The mean nearest-neighbour distance, density and formation energy of 17 crystals that contain arsenic are listed below. They were computed with GPAW, using PBEsol.

<table>
<tr><th>crystal</th><th>structure</th><th>mean nearest-neighbour distance (Å)</th><th>density (g/cm³)</th><th>formation energy (eV/atom)</th></tr>
<tr><td>SrZnAl2As</td><td>P3m1</td><td>2.65</td><td>4.1</td><td>-0.287</td></tr>
<tr><td>Al3Sb2As</td><td>Imm2</td><td>2.53</td><td>4.1</td><td>-0.209</td></tr>
<tr><td>Al4Sb3As</td><td>Cm</td><td>2.57</td><td>4.1</td><td>-0.183</td></tr>
<tr><td>ScAlAs2</td><td>P4/mmm</td><td>2.66</td><td>4.8</td><td>-0.743</td></tr>
<tr><td>Al2GaInSbAs5</td><td>Cm</td><td>2.50</td><td>4.9</td><td>-0.155</td></tr>
<tr><td>AlGeAsSe</td><td>P4/mmm</td><td>2.68</td><td>5.4</td><td>-0.250</td></tr>
<tr><td>Mg6Bi3As</td><td>Cm</td><td>2.81</td><td>5.4</td><td>-0.312</td></tr>
<tr><td>Ga3In4As7</td><td>C2</td><td>2.52</td><td>5.5</td><td>-0.240</td></tr>
<tr><td>ScPb2AsS6</td><td>Fm-3m</td><td>2.56</td><td>5.5</td><td>-0.403</td></tr>
<tr><td>In2SbAs</td><td>F-43m</td><td>2.69</td><td>5.7</td><td>-0.120</td></tr>
<tr><td>CuAsTe2</td><td>P-4m2</td><td>2.62</td><td>5.9</td><td>0.109</td></tr>
<tr><td>Ga2In2BiAs3</td><td>P3m1</td><td>2.58</td><td>6.0</td><td>-0.097</td></tr>
<tr><td>FeAs4</td><td>C2/c</td><td>2.32</td><td>6.6</td><td>-0.146</td></tr>
<tr><td>Ag6AsPO8</td><td>P23</td><td>1.90</td><td>6.6</td><td>-0.792</td></tr>
<tr><td>NiAs2</td><td>Pnnm</td><td>2.33</td><td>7.2</td><td>-0.296</td></tr>
<tr><td>TaNbAs2</td><td>P3m1</td><td>2.60</td><td>9.7</td><td>0.117</td></tr>
<tr><td>Ag5As</td><td>R32</td><td>2.86</td><td>10.0</td><td>0.062</td></tr>
</table>

In this table, the formation energy and the mean nearest-neighbour distance show no clear relation. At the top of the range in mean nearest-neighbour distance stands Ag5As, with 2.86 Å. At the bottom stands Ag6AsPO8, with 1.90 Å.